Mean nearest-neighbour distance, c-axis Drude plasma energy, formation energy and product of resistivity and mean free path across a set of crystals of three elements

The table below collects the mean nearest-neighbour distance, c-axis Drude plasma energy, formation energy and product of resistivity and mean free path of 12 crystals of three elements, all of them calculated with PBEsol in VASP.

| crystal | structure | mean nearest-neighbour distance (Å) | c-axis Drude plasma energy (eV) | formation energy (eV/atom) | resistivity × mean free path (×10⁻¹⁶ Ω m²) |
|---|---|---|---|---|---|
| NiCu3Pt | P3m1 | 2.40 | 5.052 | 0.177 | 13.10 |
| FeCo2Ni | P-6m2 | 2.45 | 5.016 | 0.044 | 6.60 |
| VNiPd | P4/nmm | 2.45 | 2.811 | 0.042 | 12.43 |
| RuWN2 | P3m1 | 2.01 | 5.066 | 0.033 | 9.68 |
| FeCo2Ni | P3m1 | 2.43 | 5.097 | 0.021 | 6.93 |
| SrAl2Si2 | P-3m1 | 2.64 | 1.409 | -0.304 | 57.51 |
| TiTaRu2 | P4/mmm | 2.66 | 4.968 | -0.529 | 9.35 |
| CoRuSi2 | P4/mmm | 2.43 | 3.451 | -0.602 | 12.41 |
| Zr2GaSb3 | P-4m2 | 2.89 | 1.785 | -0.652 | 21.81 |
| YCo2Ge2 | I4/mmm | 2.45 | 4.871 | -0.686 | 13.89 |
| Al3CoIr2 | P-3m1 | 2.52 | 4.272 | -0.836 | 19.06 |
| TiTaN | P3m1 | 2.11 | 3.567 | -1.272 | 22.69 |

Of the crystals listed, FeCo2Ni (P3m1) has the highest c-axis Drude plasma energy, 5.097 eV, and SrAl2Si2 the lowest, at 1.409 eV. The c-axis Drude plasma energy and the product of resistivity and mean free path tend to run in opposite directions: where the c-axis Drude plasma energy is higher, the product of resistivity and mean free path is mostly smaller. A departure from this tendency is seen for YCo2Ge2 and CoRuSi2. Of the two, YCo2Ge2 has the higher c-axis Drude plasma energy, 4.871 eV compared with 3.451 eV, whereas its product of resistivity and mean free path, 13.89 ×10⁻¹⁶ Ω m², is larger than the 12.41 ×10⁻¹⁶ Ω m² of CoRuSi2. The comparison of Al3CoIr2 with VNiPd also runs against the trend. With a c-axis Drude plasma energy of 4.272 eV, Al3CoIr2 exceeds the 2.811 eV of VNiPd and thus has the higher c-axis Drude plasma energy, but its product of resistivity and mean free path (19.06 ×10⁻¹⁶ Ω m²) is larger than the value of 12.43 ×10⁻¹⁶ Ω m² obtained for VNiPd.